### Results for crystals that contain tin: effective hole mass, effective electron mass and volume per atom

For 12 crystals that contain tin, the table gives the effective hole mass, effective electron mass and volume per atom as we calculate them with PBEsol, using VASP. The results say nothing about whether all of these crystals can be made. Some of them exist only on paper.

| crystal | structure | hole mass (mₑ) | electron mass (mₑ) | volume per atom (Å³) |
|---|---|---|---|---|
| Hf2SiSnO8 | Cmm2 | 1.94 | 0.5 | 11.104 |
| Mg3ZnSi2Sn2O12 | P1 | 2.56 | 0.4 | 11.200 |
| Ge3Sn3N8 | R-3m | 0.69 | 0.1 | 11.587 |
| HfSn3O8 | P2 | 2.42 | 0.3 | 11.995 |
| SiSn3O8 | C2 | 2.29 | 0.3 | 12.863 |
| HfSnPb2O6 | I4/m | 0.91 | 0.3 | 13.544 |
| HfSn3O6 | P4/mmm | 0.40 | 0.2 | 13.552 |
| Sn2SO5 | C2/m | 1.29 | 0.6 | 14.601 |
| SnPbS4 | I-4 | 0.42 | 0.2 | 27.469 |
| MgSnSe2 | Pm | 0.55 | 0.4 | 27.513 |
| Cs2SnPbBr3Cl3 | Pmmm | 0.10 | 0.1 | 37.045 |
| Cs2SnPbI6 | P4/m | 0.12 | 0.1 | 46.314 |

Hf2SiSnO8 gives the smallest volume per atom we find in this table, 11.104 Å³, while Cs2SnPbI6 gives the largest volume per atom, 46.314 Å³. We see effective hole mass and volume per atom move in opposite directions in most rows: a crystal with a larger effective hole mass usually has a smaller volume per atom. HfSn3O8 and Hf2SiSnO8 go against this tendency: HfSn3O8 has the larger effective hole mass (2.42 mₑ against 1.94 mₑ), yet its volume per atom is larger, 11.995 Å³ against 11.104 Å³. For the remaining crystals the mean volume per atom is 29.986 Å³, while for the 7 that contain oxygen it is 12.694 Å³.